What follows is a table of 16 crystals of two elements together with their shear modulus and elastic constant C33. The values are not measured but calculated, using PET-OMAD-S as implemented in UPET.

| crystal | structure | shear modulus (GPa) | C33 (GPa) |
|---|---|---|---|
| SiO2 | rutile | 203.4 | 686.96 |
| Si7Sn | P3m1 | 40.1 | 168.70 |
| NbC | WC type | 111.3 | 602.83 |
| AlAg | I4_1/amd | 20.4 | 177.27 |
| AuPt | R-3m | 38.5 | 263.61 |
| TiO2 | rutile | 86.6 | 472.84 |
| Hf2Ge | I4/mcm | 72.5 | 213.09 |
| BaGe2 | CdI2 type | 28.2 | 66.06 |
| SnPb3 | P3m1 | 10.6 | 55.23 |
| Mg3P2 | P-3m1 | 28.0 | 96.10 |
| ZrAu2 | I4/mmm | 38.9 | 267.00 |
| Ti2Fe | I4/mcm | 25.2 | 232.23 |
| Si9Sn | I-4 | 44.1 | 123.87 |
| SrGa4 | Fmmm | 15.4 | 97.08 |
| SiS2 | I-42d | 14.9 | 46.04 |
| HgTe | wurtzite | 10.0 | 64.72 |

The highest shear modulus in the table belongs to SiO2 and the lowest to HgTe, the two values being 203.4 GPa and 10.0 GPa. The elastic constant C33 broadly follows the shear modulus, so that crystals whose shear modulus is higher tend to have an elastic constant C33 that is higher too. The tendency does not hold everywhere. Compared with Ti2Fe, Si9Sn has the higher shear modulus (44.1 GPa against 25.2 GPa) but an elastic constant C33 that is lower, 123.87 GPa against 232.23 GPa.